Computed gap between filled and empty levels, outward shift of the neighbours and maximum shift of a host atom for point defects in crystals that contain sulfur

Below are gap between filled and empty levels, outward shift of the neighbours and maximum shift of a host atom of 8 point defects in crystals that contain sulfur. The values come from PBEsol calculations run in VASP 6.6.1.

```
crystal,crystal structure,defect,gap between filled and empty levels (eV),mean outward shift of neighbours (Å),max. shift of a host atom (Å)
Zn2SeS,R3m,"S-on-Zn antisite (next to 1 S and 3 Se), cell of 28 atoms",1.293,0.107,0.3
CdBiS2Br,C2/m,"S vacancy (4-fold site), cell of 29 atoms",0.986,-0.116,0.3
Sn4SeS7,R3m,"S-on-Sn antisite (next to 5 S and 1 Se), cell of 24 atoms",0.830,-0.095,0.2
CrCuSO,Pm,"O vacancy (site 1 of 2), cell of 31 atoms",0.459,-0.146,1.0
Mg2SnPb3S6,P3m1,"Mg vacancy (site 1 of 2), cell of 35 atoms",0.216,0.191,0.3
Cd3HgTe3S,P3m1,"S-on-Hg antisite, cell of 32 atoms",0.174,-0.018,0.3
CdHgSeS,R3m,"Hg-on-Cd antisite, cell of 28 atoms",0.000,0.019,0.0
SnSeS,Imma,"S vacancy, cell of 23 atoms",0.000,0.097,0.4
```

In this set, outward shift of the neighbours does not follow gap between filled and empty levels in any clear way.